Point defects in crystals that contain copper: calculated change in volume per atom and distance to the site's neighbours

For 17 point defects in crystals that contain copper, we calculated the change in volume per atom and distance to the site's neighbours with PBEsol, using Quantum ESPRESSO. The results are collected in the table below.

\begin{tabular}{lrrrr}
\hline
crystal & crystal structure & defect & change in volume (\%) & mean distance to neighbours (Å) \\
\hline
Cu & fcc & Ni-doped, cell of 27 atoms & -0.3 & 2.51 \\
SrCu4As2 & R-3m & 12.5\% Si & -0.1 & 2.68 \\
Al2CoCu & P4/mmm & 6.25\% Mn & 0.1 & 2.66 \\
TaCu3S4 & P-43m & P-doped, cell of 32 atoms & 0.2 & 2.32 \\
CuAu3 & P4/mmm & Fe-doped, cell of 32 atoms & 0.3 & 2.73 \\
SrCu2As2 & I4/mmm & Li-doped, cell of 25 atoms & 0.3 & 2.51 \\
Ti4Cu2O & F-43m & Zn-doped, cell of 28 atoms & 0.4 & 2.49 \\
Cu2O & Pn-3m & 12.5\% Ge & 0.5 & 2.07 \\
AlCuTe2 & P3m1 & Zn-doped, cell of 36 atoms & 0.7 & 2.65 \\
NiCu & CsCl type & 12.5\% Ge & 0.7 & 2.40 \\
YCu & CsCl type & 6.25\% La & 0.8 & 3.04 \\
Ba2YCu3O6 & P4/mmm & 8.33\% C & 1.4 & 1.59 \\
YCuO2 & R-3m & 25\% Cd & 2.4 & 2.16 \\
BeCu3O4 & P3m1 & 25\% N & 3.0 & 1.87 \\
Al6Cu2Ru & Cmmm & 8.33\% Pb & 3.7 & 2.65 \\
Ga2InCuO4 & P-6m2 & P-doped, cell of 32 atoms & 4.0 & 2.21 \\
CuAu & P4/mmm & 25\% Ag & 5.2 & 2.76 \\
\hline
\end{tabular}

The distance to the site's neighbours does not follow the change in volume per atom in any evident way here. The 6 crystals that contain oxygen have a mean distance to the site's neighbours of 2.06 Å, the others one of 2.63 Å.